A table of bismuth-doped crystals with their substitution energy, change in volume per atom and maximum gap near the Fermi level

The table lists 10 bismuth-doped crystals with their substitution energy, change in volume per atom and maximum gap near the Fermi level. All values were calculated with PBEsol in VASP.

| crystal | crystal structure | defect | substitution energy (eV) | change in volume (%) | max. gap near the Fermi level (eV) |
|---|---|---|---|---|---|
| MgZnSi2O6 | R3 | Bi-doped, cell of 40 atoms | 8.121 | 7.71 | 3.4 |
| ZrTiO4 | P2/c | Bi-doped, cell of 24 atoms | 7.979 | 3.88 | 2.1 |
| ZrHfGe2O8 | I-4 | Bi-doped, cell of 24 atoms | 3.704 | 5.60 | 2.2 |
| MgSc2Se4 | I4_1/amd | Bi-doped, cell of 28 atoms | 3.088 | 2.51 | 0.8 |
| Be4Te3Se | P-43m | Bi-doped, cell of 32 atoms | 2.319 | 0.25 | 1.2 |
| Si4Ge | R-3m | Bi-doped, cell of 30 atoms | 1.622 | 1.91 | 0.3 |
| Mg3TeC | Pm-3m | Bi-doped, cell of 40 atoms | 1.556 | 0.19 | 0.6 |
| Al2CuAgTe4 | I-4 | Bi-doped, cell of 32 atoms | 1.556 | 0.45 | 0.8 |
| GeTe | R3m | Bi-doped, +1% biaxial strain in the (0001) plane, cell of 32 atoms | 0.924 | -0.76 | 0.3 |
| Pb6Te5Se | P-3m1 | Bi-doped, cell of 36 atoms | 0.870 | -0.16 | 0.4 |

The substitution energy ranges from 0.870 eV for Bi-doped Pb6Te5Se to 8.121 eV for Bi-doped MgZnSi2O6. Compare the change in volume per atom with the substitution energy. In most cases the crystal whose change in volume per atom is larger also has the higher substitution energy. Compare Bi-doped ZrHfGe2O8 and Bi-doped ZrTiO4. Bi-doped ZrHfGe2O8 has the larger change in volume per atom, 5.60 % against 3.88 %. But its substitution energy, 3.704 eV, is lower than the 7.979 eV of Bi-doped ZrTiO4.

All defects here are neutral. Atoms are exchanged with the pure elements when computing their energies.